Calculated Fermi velocity, mean nearest-neighbour distance and density of crystals of two elements

The table below lists the Fermi velocity, mean nearest-neighbour distance and density of 7 crystals of two elements, all of which I calculated with rev-vdW-DF2 in VASP.

```
crystal  structure  mean Fermi velocity (×10⁵ m/s)  mean nearest-neighbour distance (Å)  density (g/cm³)
LaS      rock salt                             6.8                               2.9247             5.67
TiAl     CsCl type                             2.7                               2.7458             3.90
TaSi     rock salt                             6.5                               2.5674            10.26
CuBr2         C2/m                             3.6                               2.4256             4.97
MoN      NiAs type                             6.8                               2.1709             9.17
AuN2          Fmmm                             3.8                               1.9833             8.10
CuO2          Fmmm                             2.3                               1.8150             4.19
```

As far as I can see, the density tends to be higher where the Fermi velocity is higher, with some exceptions. I noticed at least one case that does not fit. With 6.8 ×10⁵ m/s, the Fermi velocity of LaS is higher than the 6.5 ×10⁵ m/s of TaSi, but the density of LaS is lower, at 5.67 g/cm³ against 10.26 g/cm³.